## Work function and density of states near the Fermi level across films with (110) faces

This entry covers 12 films with (110) faces. Their work function and density of states near the Fermi level come from RPBE calculations run in VASP. Each crystal structure had first been relaxed with PBEsol, and these calculations build on that.

| crystal | crystal structure | film | work function (eV) | DOS within 0.2 eV of the Fermi level (states/eV per atom) |
|---|---|---|---|---|
| NiPtSi2(110) | P4mm | 9.2 Å | 4.7 | 0.2 |
| LiGa4AgIr2(110) | – | 8 Å, Ag at the surface | 4.4 | 0.4 |
| ZnNi(110) | P4/mmm | 7.5 Å | 4.3 | 0.5 |
| TiNbSi4(110) | F222 | 8.3 Å | 4.0 | 0.5 |
| ScAl(110) | CsCl type | 11.8 Å | 3.7 | 0.6 |
| ZrTiS2(110) | P4mm | 4.9 Å | 3.2 | 0.7 |
| Al2CoNi(110) | P4/mmm | 6.0 Å | 4.7 | 0.7 |
| FeNi(110) | P4/mmm | 8.7 Å | 4.4 | 0.8 |
| LaAu(110) | CsCl type | 10.5 Å | 2.7 | 1.0 |
| Al2CoIr(110) | Heusler | 4.1 Å | 4.7 | 1.1 |
| Fe(110) | bcc | 9.9 Å | 4.6 | 1.1 |
| ScVAl2(110) | Pmmm | 9.1 Å | 3.8 | 1.2 |

The highest density of states near the Fermi level belongs to ScVAl2(110), and the lowest to NiPtSi2(110). No clear link between the density of states near the Fermi level and the work function shows up in these results. Splitting the table helps here: 4 crystals contain nickel, with a mean density of states near the Fermi level of 0.6 states/eV per atom, against 0.8 states/eV per atom for the others.